This table gives calculated surface energy, band gap and ionisation energy for 7 films that contain gallium. The method is LDA, and the calculations were done in VASP.

```
crystal          crystal structure    film  surface energy (J/m²)  band gap (eV)  ionisation energy (eV)
Ga2Te3(010)                     Cc  14.2 Å                  0.447           0.42                     5.1
GaInSbAs(11-20)               P3m1   6.4 Å                  0.461           0.28                     5.1
AlGa4As5(010)                   Cm   8.0 Å                  0.813           0.90                     5.2
Ga3AsP2(100)                 I-4m2   7.7 Å                  0.916           0.91                     5.3
Al2GaP3(11-20)                P3m1   5.8 Å                  1.114           0.36                     5.7
AgGaS2(110)                  I-42d   5.9 Å                  0.551           1.65                     6.2
GaInO3(10-10)             P6_3/mmc  11.4 Å                  1.233           1.15                     6.3
```

In most pairs of crystals, the one with the higher ionisation energy also has the higher surface energy. Compare AgGaS2(110) with Ga3AsP2(100). With 6.2 eV against 5.3 eV, AgGaS2(110) has the higher ionisation energy. Its surface energy, however, is lower, at 0.551 J/m² against 0.916 J/m². Taken as a group, the 3 crystals that contain arsenic have a mean ionisation energy of 5.2 eV. The remaining crystals have a mean of 5.8 eV.